Calculated band gap and net spin moment per atom of crystals that contain cobalt

We calculate the band gap and net spin moment per atom of 8 crystals that contain cobalt with PBEsol+U, using VASP, and collect the results in the table below. We first relax all structures with PBE and then run the calculations on them.

```
crystal    structure  band gap (eV)  net moment per atom (μB)
K2CoF4        I4/mmm          0.000                       0.0
MgCd2CoO4       P3m1          0.000                       0.4
CdCo2O3         C2/m          0.314                       0.0
Zn5CoO6           Cm          0.676                       0.3
CoGeSnO4          Pm          1.243                       0.4
CoNi2WO6          R3          1.671                       0.3
LiCoF4        P2_1/c          2.137                       0.7
MgCoF4          Cmmm          3.612                       0.5
```

The band gap and the net spin moment per atom tend to move together: where the band gap is larger, the net spin moment per atom is usually larger too. A case that does not fit is the comparison of Zn5CoO6 (band gap 0.676 eV, net spin moment per atom 0.3 μB) with MgCd2CoO4 (band gap 0.000 eV, net spin moment per atom 0.4 μB), where the larger band gap is accompanied by a smaller net spin moment per atom.